### Results for crystals that contain zinc: Poisson's ratio, transverse speed of sound, shear modulus and volume per atom

We calculated Poisson's ratio, transverse speed of sound, shear modulus and volume per atom for 11 crystals that contain zinc. The method was PBE and the program was SIESTA. The results are collected in the table below.

| crystal | Poisson's ratio | transverse speed of sound (km/s) | shear modulus (GPa) | volume per atom (Å³) |
|---|---|---|---|---|
| Ti2ZnSn (Pmmm) | 0.27 | 2.9 | 57.3 | 17.60 |
| MgZnO2 (Cm) | 0.35 | 3.2 | 41.1 | 12.39 |
| ZnCd2Te3 (I-4m2) | 0.34 | 1.5 | 12.8 | 34.40 |
| Zn4CdS5 (I-4m2) | 0.34 | 2.5 | 27.4 | 21.00 |
| ZnCdO2 (R3m) | 0.40 | 2.1 | 26.4 | 14.56 |
| ZnCdO2 (P3m1) | 0.43 | 1.6 | 15.8 | 14.55 |
| VZn3 (Cu3Au type) | 0.25 | 3.2 | 74.7 | 13.86 |
| ZnCd3O4 (Pm-3m) | 0.33 | 2.8 | 57.8 | 12.67 |
| SrZnO2 (P4/mmm) | 0.25 | 3.4 | 62.8 | 14.38 |
| MgZnAl4O8 (F-43m) | 0.28 | 4.9 | 94.6 | 9.82 |
| NaZn2TlF6 (Pmm2) | 0.32 | 2.3 | 28.3 | 14.21 |

The volume per atom is largest for ZnCd2Te3 (34.40 Å³) and smallest for MgZnAl4O8 (9.82 Å³). For most crystals here, the shear modulus and the volume per atom change in opposite directions. A higher shear modulus usually comes with a smaller volume per atom. The tendency does not hold everywhere. Take SrZnO2 and MgZnO2. The shear modulus of SrZnO2 is 62.8 GPa and that of MgZnO2 is 41.1 GPa, so SrZnO2 has the higher shear modulus. Even so, the volume per atom of SrZnO2 is larger than that of MgZnO2, 14.38 Å³ compared with 12.39 Å³. The 6 crystals that contain oxygen have a mean volume per atom of 13.06 Å³. For the rest, the mean is 20.21 Å³.